### Work function, density of states near the Fermi level and mean nearest-neighbour distance for a set of films with (110) faces that contain silicon

The table lists the work function, density of states near the Fermi level and mean nearest-neighbour distance of 13 films with (110) faces that contain silicon, calculated with r2SCAN in the unnamed plane-wave code.

```
crystal            crystal structure                     film  work function (eV)  DOS within 0.2 eV of the Fermi level (states/eV per atom)  mean nearest-neighbour distance (Å)
ZrTiSi4(110)                    F222                    8.6 Å                 4.0                                                        0.6                                2.517
IrRuSiGe(110)                   P4mm                    8.2 Å                 5.0                                                        0.5                                2.500
TiNbSi4(110)                    F222                    8.3 Å                 4.1                                                        0.5                                2.510
TiVSi2Ge2(110)                  F222                    4.1 Å                 4.4                                                        0.5                                2.405
ZrTiSi2Ge2(110)                 F222                   11.0 Å                 3.9                                                        0.4                                2.585
CoNiSi4(110)                    C2/m                   10.8 Å                 5.1                                                        0.4                                2.276
NiSi(110)                      P2_13                    9.5 Å                 4.8                                                        0.4                                2.292
NiPtSi2(110)                  Pmc2_1                    8.8 Å                 4.9                                                        0.4                                2.296
IrRuSi2(110)                  P4/mmm                   10.5 Å                 4.8                                                        0.3                                2.457
Al6Ni5Ru5Si4(110)                  –  10 Å, Si at the surface                 4.9                                                        0.3                                2.463
FeSi(110)                  CsCl type                   13.5 Å                 5.0                                                        0.3                                2.328
LaPt2Si2(110)                 P4/nmm                    8.5 Å                 4.0                                                        0.3                                2.563
NiSi2(110)                  fluorite                    7.6 Å                 4.6                                                        0.2                                2.306
```

The mean nearest-neighbour distance mostly runs against the work function: crystals with a larger work function generally show a smaller mean nearest-neighbour distance. An exception can be seen in IrRuSiGe(110) and NiSi2(110). With a work function of 5.0 eV against 4.6 eV, IrRuSiGe(110) has the larger work function, and still its mean nearest-neighbour distance is larger: 2.500 Å against 2.306 Å for NiSi2(110). The largest mean nearest-neighbour distance belongs to ZrTiSi2Ge2(110), at 2.585 Å. The smallest mean nearest-neighbour distance belongs to CoNiSi4(110), at 2.276 Å.